Below are 10 films that contain gallium with their ionisation energy and band gap, calculated with SCAN using VASP. Relaxation of the structures was done separately, with PBE.

| crystal | crystal structure | film | ionisation energy (eV) | band gap (eV) |
|---|---|---|---|---|
| Ga5Sb2As3(010) | Cm | 4.2 Å | 5.206 | 1.33 |
| Ga2Ge2O7(001) | C2/c | 9.3 Å | 7.751 | 3.21 |
| AlGa2As2P(010) | Imm2 | 4.0 Å | 5.527 | 2.00 |
| GaIn4As5(100) | Imm2 | 4.3 Å | 5.320 | 1.68 |
| GaInSb2(11-20) | P3m1 | 6.8 Å | 5.048 | 0.61 |
| Ga2In3Sb2As3(11-20) | R3m | 6.6 Å | 4.992 | 0.54 |
| GaInAsP(11-20) | R3m | 10.3 Å | 5.230 | 1.16 |
| Al4GaP5(11-20) | R3m | 5.8 Å | 5.803 | 0.67 |
| Al2Ga3Sb2As3(100) | I-4m2 | 8.4 Å | 4.968 | 0.86 |
| GaInSbAs(11-20) | P3m1 | 8.7 Å | 5.057 | 1.10 |

By ionisation energy, Ga2Ge2O7(001) comes out on top with 7.751 eV and Al2Ga3Sb2As3(100) at the bottom with 4.968 eV. Crystals with a higher ionisation energy tend to have a larger band gap as well. Compare Al4GaP5(11-20) and Ga5Sb2As3(010). The ionisation energy is 5.803 eV for Al4GaP5(11-20) and 5.206 eV for Ga5Sb2As3(010), so Al4GaP5(11-20) has the higher ionisation energy. Still, its band gap of 0.67 eV is smaller than the 1.33 eV of Ga5Sb2As3(010). GaInSb2(11-20) and Al2Ga3Sb2As3(100) break the pattern too. With 5.048 eV, GaInSb2(11-20) has the higher ionisation energy of the two, while Al2Ga3Sb2As3(100) has 4.968 eV. Even so, GaInSb2(11-20) has the smaller band gap: 0.61 eV, compared with 0.86 eV for Al2Ga3Sb2As3(100).